The table lists the mean nearest-neighbour distance, band gap and density of 10 crystals of space group R-3. All values were calculated with PBE in VASP 6.6.1.

| crystal | mean nearest-neighbour distance (Å) | band gap (eV) | density (g/cm³) |
|---|---|---|---|
| Ge | 2.510 | 0.00 | 5.59 |
| Cr2Se3 | 2.525 | 0.00 | 5.52 |
| NiMo6Se8 | 2.498 | 0.00 | 6.98 |
| Mn3SeO6 | 1.997 | 0.00 | 4.98 |
| La2ZnNiSe6 | 2.594 | 0.00 | 6.32 |
| Li8VO6 | 1.927 | 0.00 | 2.70 |
| MnNiO3 | 1.936 | 0.23 | 5.53 |
| AlCuC2O6 | 1.462 | 1.50 | 3.68 |
| Al6WO12 | 1.884 | 3.07 | 5.04 |
| La4Si3O12 | 1.923 | 3.91 | 6.55 |

The mean nearest-neighbour distance and the band gap tend to move in opposite directions. A larger mean nearest-neighbour distance mostly comes with a smaller band gap. Compare La4Si3O12 with AlCuC2O6. The mean nearest-neighbour distance of La4Si3O12 is larger, 1.923 Å against 1.462 Å. But the band gap of La4Si3O12 is larger, 3.91 eV against 1.50 eV.

Keep in mind that PBE usually underestimates band gaps relative to measurement. PBE usually gives volumes slightly larger than measured. Densities therefore come out slightly too low.